Calculated elastic constant C11 and lattice parameter a for crystals with the antifluorite structure

Calculations with PBE+D4 in CP2K 2026.2 give the elastic constant C11 and lattice parameter a of the 7 crystals with the antifluorite structure shown in the table. The mean atomic mass column is derived from the formula of each crystal, not calculated.

| crystal | C11 (GPa) | a (Å) | mean atomic mass (u) |
|---|---|---|---|
| Cu2Te | 76 | 6.1181 | 85 |
| Li2O | 208 | 4.5952 | 10 |
| Cu2S | 127 | 5.5023 | 53 |
| Cu2Se | 96 | 5.7564 | 69 |
| Li2Te | 49 | 6.4281 | 47 |
| Li2Se | 71 | 5.9397 | 31 |
| Li2S | 89 | 5.6374 | 15 |

In general, the larger the lattice parameter a, the lower the elastic constant C11, although the trend is not strict. Compare Cu2Te and Li2Se: the lattice parameter a is 6.1181 Å for Cu2Te and 5.9397 Å for Li2Se, so Cu2Te has the larger lattice parameter a. Its elastic constant C11, however, is higher: 76 GPa against 71 GPa.